Antimony-doped crystals: distance to the site's neighbours and maximum gap near the Fermi level

The distance to the site's neighbours and maximum gap near the Fermi level of 14 antimony-doped crystals fill the table below. None of these numbers is measured. The unnamed code computes them all with rVV10.

```
crystal     crystal structure                                                                defect  mean distance to neighbours (Å)  max. gap near the Fermi level (eV)
WMo2Te4Se2              P-6m2                                            Sb-doped, cell of 36 atoms                            2.779                                0.22
MoS2                      R3m                                            Sb-doped, cell of 48 atoms                            2.768                                0.78
Ge2As2Te5               P-3m1                                            Sb-doped, cell of 36 atoms                            3.097                                0.24
SnPbTeSe                  R3m                                            Sb-doped, cell of 28 atoms                            3.093                                0.29
GeBi2Te4                  R3m                                            Sb-doped, cell of 28 atoms                            3.002                                0.26
Ge2SnPbSe4                 Pm  Sb-doped, +2.25% biaxial strain in the (001) plane, cell of 32 atoms                            2.826                                0.54
CuSiO3                   Pmma                                            Sb-doped, cell of 40 atoms                            2.135                                1.37
Ge2SeS                 P2_1/m                                            Sb-doped, cell of 32 atoms                            2.647                                0.91
WTeSe                  P6_3mc                                            Sb-doped, cell of 24 atoms                            2.764                                0.61
SiSe2                    Ibam                                            Sb-doped, cell of 48 atoms                            2.680                                0.98
WMo3S8                   Imm2                                            Sb-doped, cell of 24 atoms                            2.574                                0.33
WSe2                 P6_3/mmc                                            Sb-doped, cell of 24 atoms                            2.798                                0.87
W4Te7Se                    Cm                                            Sb-doped, cell of 24 atoms                            2.806                                0.41
Mo4Te3Se4S                 Pm                                            Sb-doped, cell of 24 atoms                            2.826                                0.39
```

Sort the crystals by maximum gap near the Fermi level, and their distances to the site's neighbours mostly run the other way. Compare Sb-doped WSe2 with Sb-doped WMo3S8. The maximum gap near the Fermi level is larger for Sb-doped WSe2, 0.87 eV against 0.33 eV, and still the distance to the site's neighbours of Sb-doped WSe2 is larger: 2.798 Å against 2.574 Å. Compare Sb-doped Ge2SnPbSe4 with Sb-doped WMo2Te4Se2 and the rule fails again. The maximum gap near the Fermi level is larger for Sb-doped Ge2SnPbSe4, 0.54 eV rather than 0.22 eV. The distance to the site's neighbours, however, is larger for Sb-doped Ge2SnPbSe4: 2.826 Å, where Sb-doped WMo2Te4Se2 has 2.779 Å. No crystal here has a maximum gap near the Fermi level above that of Sb-doped CuSiO3, 1.37 eV, and none falls below that of Sb-doped WMo2Te4Se2, 0.22 eV.